The c-axis phonon-limited resistivity at 300 K, electron mean free path at 300 K, density and basal-plane Drude plasma energy shown for the following 6 crystals of two elements were obtained by calculation, with r2SCAN as the method and the unnamed code as the code.

```
crystal         c-axis phonon-limited resistivity at 300 K (μΩ cm)  electron mean free path at 300 K (nm)  density (g/cm³)  basal-plane Drude plasma energy (eV)
TaMo (P4/nmm)                                                 6.76                                   13.1            13.77                                 7.646
Al2Ru (P4/mmm)                                               12.99                                   14.1             5.15                                 6.970
Cu2Ag (I4/mmm)                                                2.56                                   31.9             9.67                                 8.765
AuPt3 (I4/mmm)                                               18.68                                    7.0            20.55                                 6.111
IrO2 (rutile)                                                12.46                                   15.4            11.70                                 4.199
V3Cu2 (I4/mmm)                                               61.48                                    3.1             7.41                                 4.341
```

Among these crystals, AuPt3 has the highest density (20.55 g/cm³) and Al2Ru the lowest (5.15 g/cm³). Across these entries, the electron mean free path at 300 K and the density vary without an evident pattern between them.